## Table of band gap, mean nearest-neighbour distance and density: crystals that contain oxygen

For 10 crystals that contain oxygen, the band gap, mean nearest-neighbour distance and density below were computed with PBE+U using the unnamed plane-wave code. Unlike the other columns, the mean atomic mass is fixed by the formula.

| crystal | structure | mean atomic mass (u) | band gap (eV) | mean nearest-neighbour distance (Å) | density (g/cm³) |
|---|---|---|---|---|---|
| MgTaVO6 | Amm2 | 39 | 2.28 | 1.808 | 4.01 |
| ZnAlGaO4 | Imma | 32 | 3.15 | 1.956 | 5.21 |
| Li2WGeO6 | P4/m | 37 | 1.51 | 1.991 | 5.86 |
| Li2WPbO6 | P4/m | 50 | 0.00 | 2.034 | 6.73 |
| TiAlBi2O6 | P4/mmm | 59 | 0.00 | 2.076 | 8.25 |
| BaSrTi2O6 | R3m | 42 | 2.44 | 2.094 | 5.41 |
| Sr2TiCrO6 | P4/mmm | 37 | 0.00 | 2.108 | 5.17 |
| Sr2TiTaO6 | P4/mmm | 50 | 0.00 | 2.153 | 6.42 |
| Na2O | Pn-3m | 21 | 0.65 | 2.185 | 1.60 |
| CdO | rock salt | 64 | 0.00 | 2.384 | 7.87 |

Where the density is higher, the mean atomic mass tends to be higher too. Compare ZnAlGaO4 and MgTaVO6: the density is 5.21 g/cm³ against 4.01 g/cm³, so higher for ZnAlGaO4, but the mean atomic mass of ZnAlGaO4, 32 u, is lower than the 39 u of MgTaVO6.

MgTaVO6 has heavier atoms than ZnAlGaO4, yet is less dense. The reason is the room they take up, 16.22 Å³ per atom against 10.28 Å³. The highest density belongs to TiAlBi2O6 (8.25 g/cm³), the lowest to Na2O (1.60 g/cm³).